## Crystals that contain oxygen: maximum zone-centre phonon frequency without LO shift and minimum direct gap

The table lists the maximum zone-centre phonon frequency without LO shift and minimum direct gap of 11 crystals that contain oxygen, calculated with PBE in the unnamed plane-wave code. The mean atomic mass follows directly from the composition and is not a calculated quantity.

```
crystal,structure,"max. phonon at Γ, no LO shift (cm⁻¹)",minimum direct gap (eV),mean atomic mass (u)
La4CdS6O,P6_3mc,359.65,2.39,73
CdRh2O4,spinel,580.80,0.79,55
AlBiO3,R32,595.36,1.30,57
Hf2SnPbO6,Amm2,710.04,2.51,78
SrHf2SnO6,Amm2,738.86,3.43,66
LiZr2BiO6,P4/mmm,749.62,2.39,49
SrLi2Ta2O7,I4/mmm,755.09,2.67,48
SbAsO4,Pnna,780.24,1.92,43
YScAl2O6,I-42m,793.61,3.04,28
InPO4,Cmmm,819.72,0.78,35
MgZn2WO6,I4/m,960.60,1.67,43
```

Crystals with a higher maximum zone-centre phonon frequency without LO shift tend to have a lower mean atomic mass. Hf2SnPbO6 has a higher maximum zone-centre phonon frequency without LO shift than CdRh2O4, 710.04 cm⁻¹ against 580.80 cm⁻¹, but a higher mean atomic mass, 78 u against 55 u. This runs against the trend. MgZn2WO6 marks the upper end of the maximum zone-centre phonon frequency without LO shift range with 960.60 cm⁻¹, and La4CdS6O the lower end with 359.65 cm⁻¹.

Not all of these crystals are necessarily accessible in practice. Some have so far only been computed.